## Crystals that contain sulfur, calculated minimum direct gaps

I calculated the minimum direct gaps for 7 crystals that contain sulfur with rVV10, using Quantum ESPRESSO 7.5, and list the results below. The mean atomic mass column comes from the formula alone, not from the calculations. The calculations do not establish that each of these crystals can be made, and some of them are purely hypothetical.

| crystal | structure | minimum direct gap (eV) | mean atomic mass (u) |
|---|---|---|---|
| Pt4SeS3O4 | P3m1 | 0.72 | 85 |
| PtGeSe2S2 | P2/m | 0.28 | 82 |
| Ge4TeSeS2 | Pm | 0.77 | 70 |
| Ge2SeS | Pmc2_1 | 1.27 | 64 |
| Zn2SeS | P3m1 | 1.20 | 60 |
| GeS | Cmcm | 1.07 | 52 |
| CS2 | rutile | 2.63 | 25 |

I find the largest value of minimum direct gap for CS2, 2.63 eV, and the smallest for PtGeSe2S2, 0.28 eV. Crystals with a higher mean atomic mass mostly have a smaller minimum direct gap. The tendency does not hold for Ge2SeS and GeS. Although Ge2SeS has the higher mean atomic mass, 64 u compared with 52 u, its minimum direct gap of 1.27 eV is larger than the 1.07 eV of GeS. The 4 crystals that contain germanium have a mean minimum direct gap of 0.85 eV, against 1.52 eV for the others.